Set: 7 crystals that contain iron. Quantities: density of states near the Fermi level, degree of spin polarisation near the Fermi level and maximum atomic spin moment. Source: WC calculations in GPAW. Before these calculations, the geometries were relaxed with PBE. The mean atomic mass was not computed in these runs. It is set by the composition.

| crystal | structure | DOS within 0.2 eV of the Fermi level (states/eV per atom) | mean atomic mass (u) | degree of spin polarisation (%) | max. spin moment of an atom (μB) |
|---|---|---|---|---|---|
| Fe2PdPt | P4mm | 0.765 | 103 | 48 | 2.9 |
| FeCu3 | P4/mmm | 0.628 | 62 | 47 | 2.5 |
| Fe2TeSe | P-6m2 | 1.127 | 80 | 41 | 2.1 |
| TiFeCoNi | P4mm | 0.897 | 55 | 56 | 2.1 |
| FeCuP | P-62m | 0.534 | 50 | 6 | 1.9 |
| AlFe2B2 | Cmmm | 0.434 | 32 | 8 | 1.3 |
| TiFeB2 | Pmn2_1 | 0.602 | 31 | 6 | 1.3 |

A higher degree of spin polarisation near the Fermi level usually goes with a larger maximum atomic spin moment in this table. Compare TiFeCoNi and FeCu3. TiFeCoNi has the higher degree of spin polarisation near the Fermi level, 56 % against 47 %. Its maximum atomic spin moment, 2.1 μB, is still smaller than the 2.5 μB of FeCu3.